The table below gives the lattice parameter a and density of 8 crystals with the diamond structure, all calculated with LDA in VASP.

| crystal | a (Å) | density (g/cm³) |
|---|---|---|
| Se | 6.17 | 4.5 |
| C | 3.53 | 3.6 |
| Co | 4.78 | 7.2 |
| Fe | 4.75 | 6.9 |
| La | 6.51 | 6.7 |
| W | 5.72 | 13.0 |
| Tc | 5.44 | 8.0 |
| Re | 5.55 | 14.5 |

At one end of the range stands Re, with a density of 14.5 g/cm³. At the other stands C, with 3.6 g/cm³. Sorting the crystals by density leaves the lattice parameter a without any clear pattern.